# Crystals that contain nitrogen, Young's modulus, bulk modulus and mean nearest-neighbour distance

Below are Young's modulus, bulk modulus and mean nearest-neighbour distance of 10 crystals that contain nitrogen, calculated with PET-OMAD-S+D3(BJ) using UPET.

| crystal | structure | Young's modulus (GPa) | bulk modulus (GPa) | mean nearest-neighbour distance (Å) |
|---|---|---|---|---|
| AlN | wurtzite | 298 | 202.3 | 1.88 |
| Sc2AlGaInN5 | Cm | 312 | 203.9 | 2.09 |
| AlGa2N3 | P3m1 | 266 | 193.1 | 1.91 |
| YScAl2N4 | R-3m | 349 | 216.5 | 2.14 |
| Sc6AlN7 | R-3m | 406 | 223.0 | 2.18 |
| ScAl3N4 | Pm-3m | 470 | 232.2 | 2.08 |
| Y2ScGaN4 | R3m | 230 | 187.9 | 2.27 |
| SiGe5N8 | I-4 | 262 | 204.0 | 1.80 |
| YInB2N4 | R3m | 143 | 89.1 | 1.91 |
| ScAlIn2N4 | Cm | 147 | 154.1 | 1.99 |

A higher bulk modulus usually goes with a higher Young's modulus. Compare SiGe5N8 and AlN: the bulk modulus of SiGe5N8 is higher (204.0 GPa against 202.3 GPa), while its Young's modulus is lower (262 GPa against 298 GPa).